Below, the density, volume per atom and band gap are listed for 7 crystals of space group Cm that contain arsenic. These values were obtained from calculations with PBEsol in GPAW.

| crystal | density (g/cm³) | volume per atom (Å³) | band gap (eV) |
|---|---|---|---|
| HfGeSn2As4 | 5.85 | 27.984 | 0.145 |
| AlGaIn2SbAs3 | 5.19 | 26.896 | 0.000 |
| Al2GaInSbAs3 | 4.74 | 25.616 | 0.542 |
| Ga5SbAs4 | 5.31 | 24.066 | 0.202 |
| Al4As3P | 3.38 | 22.320 | 1.610 |
| TaNb3Bi2As2 | 10.86 | 19.640 | 0.000 |
| Ta2Nb4AsP5 | 8.44 | 15.785 | 0.000 |

Averaged over the 3 crystals that contain aluminium, the band gap comes to 0.717 eV. The other crystals give a mean of 0.087 eV. A tendency can be seen for the density to be lower where the band gap is larger. An exception is seen with HfGeSn2As4 and AlGaIn2SbAs3: HfGeSn2As4 has the larger band gap (0.145 eV against 0.000 eV), yet its density (5.85 g/cm³) is higher than that of AlGaIn2SbAs3 (5.19 g/cm³).

As is usual for PBEsol, the calculated band gaps are expected to be smaller than measured ones.